This table collects 8 aluminium vacancies. Their defect formation energy and density of states near the Fermi level were calculated with VASP 6.6.1 at the PBEsol level.

| crystal | crystal structure | defect | defect formation energy (eV) | DOS within 0.4 eV of the Fermi level (states/eV per atom) |
|---|---|---|---|---|
| NbAlCo2 | P4/mmm | Al vacancy, cell of 31 atoms | 4.0 | 0.936 |
| Al4Ga | C2/m | Al vacancy (next to 9 Al and 3 Ga), cell of 34 atoms | 0.6 | 0.401 |
| TaMnAl10 | P312 | Al vacancy (site 4 of 5), cell of 35 atoms | 1.4 | 0.367 |
| Al2Cu | Pmmm | Al vacancy (next to 8 Al and 4 Cu), cell of 35 atoms | 0.7 | 0.343 |
| Al3Pd2 | P-3m1 | Al vacancy (11-fold site), cell of 29 atoms | 1.3 | 0.300 |
| AlAuO2 | R-3m | Al vacancy, cell of 27 atoms | 7.7 | 0.269 |
| AlCuAg | Imm2 | Al vacancy, cell of 26 atoms | 1.3 | 0.266 |
| AlGaSbP | R3m | Al vacancy, −2.25% biaxial strain in the (0001) plane, cell of 27 atoms | 0.7 | 0.155 |

Knowing the density of states near the Fermi level of a crystal here tells you little about its defect formation energy. Among the crystals in the table, the Al vacancy in AlAuO2 has the highest defect formation energy at 7.7 eV, and the Al vacancy in Al4Ga has the lowest at 0.6 eV. All defects here carry no charge. Their energies refer to atoms exchanged with the pure elements.